### Calculated longitudinal speed of sound and effective hole mass of crystals that contain germanium

We calculated the longitudinal speed of sound and effective hole mass for 9 crystals that contain germanium and collected the results in the table below. The method was PBEsol, and the program was the unnamed code.

| crystal | structure | longitudinal speed of sound (km/s) | hole mass (mₑ) |
|---|---|---|---|
| Th2SiGeO8 | I-4m2 | 5.94 | 1.38 |
| Cd2SiGeAsP3 | P1 | 5.15 | 0.19 |
| Sr2HfGeO6 | Fm-3m | 6.77 | 1.15 |
| Si2GeN4 | P2_1/m | 9.54 | 1.11 |
| GeTe | R3m | 3.71 | 0.14 |
| Mg2SiGeAs4 | I-4 | 4.91 | 0.20 |
| BaLi2GeSe4 | I-42m | 3.69 | 0.67 |
| TiNiGe | half-Heusler | 6.44 | 0.87 |
| SiGeSn2O8 | P1 | 3.21 | 1.45 |

The longitudinal speed of sound was highest for Si2GeN4 at 9.54 km/s and lowest for SiGeSn2O8 at 3.21 km/s. In this set of crystals, the longitudinal speed of sound told us little about the effective hole mass. We saw no clear pattern between them. A close look at GeTe and BaLi2GeSe4 was useful. Their longitudinal speed of sound was almost equal, 3.71 km/s and 3.69 km/s, yet the effective hole mass was 0.14 mₑ for GeTe and 0.67 mₑ for BaLi2GeSe4.